Data set on crystals that contain ruthenium, with density of states near the Fermi level, bulk modulus and volume per atom

Listed are 8 crystals that contain ruthenium with their density of states near the Fermi level, bulk modulus and volume per atom, as calculated in VASP with rev-vdW-DF2.

```
crystal   structure  DOS within 0.2 eV of the Fermi level (states/eV per atom)  bulk modulus (GPa)  volume per atom (Å³)
PtRu3    Cu3Au type                                                      1.026              316.37                 13.94
RuSe2     CdI2 type                                                      1.288               63.93                 19.44
FeRu2Sn     Heusler                                                      0.607              212.95                 14.79
RuS2       P6_3/mmc                                                      0.947               55.63                 17.64
RuSe2      P6_3/mmc                                                      1.004               50.38                 20.23
CoRu2Sn     Heusler                                                      1.677              199.47                 14.50
RuSi      CsCl type                                                      0.115              259.54                 12.56
AlRu      CsCl type                                                      0.808              211.01                 13.38
```

On the whole, a larger volume per atom went with a lower bulk modulus in this table. The comparison of PtRu3 with RuSi ran the other way. With 13.94 Å³ against 12.56 Å³, PtRu3 had the larger volume per atom, yet its bulk modulus of 316.37 GPa was higher than the 259.54 GPa of RuSi. Of the crystals listed, PtRu3 had the highest bulk modulus, 316.37 GPa, and RuSe2 (P6_3/mmc) the lowest bulk modulus, 50.38 GPa.